Data brief: lattice parameter a and density of crystals with the Heusler structure

The table lists the lattice parameter a and density of 9 crystals with the Heusler structure, calculated with PET-OMat-S in UPET 0.3.1. Mean atomic masses are taken from the formulae, not from the calculations.

```
crystal  a (Å)  mean atomic mass (u)  density (g/cm³)
Hf2CoPd  6.487                 130.6            12.71
AlFe2W   5.847                  80.6            10.71
VRh2Sn   6.300                  93.9             9.97
MnCoSn2  6.286                  87.8             9.39
VNi2Sb   6.067                  72.5             8.63
VMn2Sn   6.027                  69.9             8.48
In2NiSn  7.058                 101.8             7.69
VMn2Al   5.816                  47.0             6.34
V2MnSi   5.852                  46.2             6.13
```

The largest lattice parameter a belongs to In2NiSn and the smallest lattice parameter a to VMn2Al. The mean atomic mass and the lattice parameter a broadly move together: crystals with a higher mean atomic mass generally have a larger lattice parameter a. AlFe2W and VMn2Sn run against this: AlFe2W has the higher mean atomic mass (80.6 u against 69.9 u), yet its lattice parameter a is smaller, 5.847 Å against 6.027 Å. Averaged over the 5 crystals that contain vanadium, the lattice parameter a is 6.012 Å. The remaining crystals average 6.420 Å.